Calculated distance to the site's neighbours and density of states near the Fermi level of point defects in crystals that contain selenium

Calculations with GFN1-xTB in tblite 0.8.0 yield the distance to the site's neighbours and density of states near the Fermi level of 9 point defects in crystals that contain selenium, which the table collects.

```
crystal	crystal structure	defect	mean distance to neighbours (Å)	DOS within 0.4 eV of the Fermi level (states/eV per atom)
TaMo3Se2S6	Pm	Cl-doped, cell of 24 atoms	2.60	0.20
TiSe2	–	25% Bi, sheet	2.67	1.10
TiMoSe4	P-6m2	As-doped, cell of 24 atoms	2.64	0.81
PtSe2	–	8.33% Bi, sheet	2.74	0.18
NbSe2	–	12.5% As, sheet	2.44	0.85
PtSeS	–	14.3% Bi, sheet	2.67	0.27
InMo6Se8	R-3	Br-doped, cell of 30 atoms	2.76	0.69
Ti3SeS2	P-6m2	16.7% V	2.42	2.71
TaWMo2Se8	Pmm2	I-doped, cell of 24 atoms	2.86	0.18
```

The mean density of states near the Fermi level is 1.54 states/eV per atom for the 3 crystals that contain titanium and 0.40 states/eV per atom for the others. In most cases, where the density of states near the Fermi level is higher, the distance to the site's neighbours is smaller. Compare TiSe2 with 25% Bi and Cl-doped TaMo3Se2S6: the first has the higher density of states near the Fermi level, 1.10 states/eV per atom against 0.20 states/eV per atom, but its distance to the site's neighbours is larger, 2.67 Å against 2.60 Å.